Calculated transverse speed of sound, heat capacity at 300 K, linear thermal expansion coefficient at 300 K and longitudinal speed of sound of crystals that contain aluminium

Calculated transverse speed of sound, heat capacity at 300 K, linear thermal expansion coefficient at 300 K and longitudinal speed of sound are given for 17 crystals that contain aluminium, using PET-OMAD-S as implemented in UPET.

```
crystal      structure  transverse speed of sound (km/s)  isobaric heat capacity at 300 K (J/(K·mol of atoms))  linear thermal expansion at 300 K (×10⁻⁶/K)  longitudinal speed of sound (km/s)
AlB3N4           P-43m                              8.14                                                  11.2                                         2.78                                13.3
Sc3AlC           Pm-3m                              5.03                                                  21.6                                         7.78                                 8.0
Li2Al2SiGe       P-4m2                              4.21                                                  21.9                                        13.42                                 6.8
Li4Al4SiGe3      P-43m                              3.88                                                  22.1                                        13.42                                 6.3
Al3Co2Rh         P-3m1                              3.75                                                  22.1                                         9.62                                 6.7
SrAlSiH           P3m1                              3.53                                                  18.7                                        15.64                                 5.7
Al3InP4            R3m                              3.50                                                  21.3                                         3.42                                 6.5
Al2Os           I4/mmm                              3.48                                                  21.9                                         7.81                                 5.9
Ti4Al3Cu        I4/mmm                              3.44                                                  23.1                                        13.20                                 6.4
LiAl2Ru        Heusler                              3.33                                                  21.8                                        11.84                                 6.2
AlNi         CsCl type                              3.19                                                  23.0                                        14.04                                 6.3
ScAl2In         P4/mmm                              3.14                                                  23.8                                        17.15                                 5.4
Al4SbAs3         P-43m                              2.97                                                  22.4                                         3.49                                 5.3
Al2CuAg           P2/m                              2.85                                                  24.4                                        21.50                                 5.3
AlGa2SbAs2       I-4m2                              2.59                                                  23.2                                         5.93                                 4.6
AlGa2InAs4       P-4m2                              2.52                                                  23.3                                         5.15                                 4.6
AlIn2As3          Imm2                              2.31                                                  23.4                                         4.86                                 4.3
```

- Where the longitudinal speed of sound is higher, the transverse speed of sound is usually higher too.
- An exception is AlNi, whose longitudinal speed of sound of 6.3 km/s exceeds that of SrAlSiH (5.7 km/s), yet whose transverse speed of sound (3.19 km/s) is lower than that of SrAlSiH (3.53 km/s).
- A mean longitudinal speed of sound of 4.7 km/s is found for the 4 crystals that contain arsenic. The remaining crystals average 6.8 km/s.
- Among all entries, AlB3N4 has the highest longitudinal speed of sound at 13.3 km/s, while AlIn2As3 has the lowest at 4.3 km/s.

No conclusion on whether these crystals can be made follows from the calculations, and some have never been made.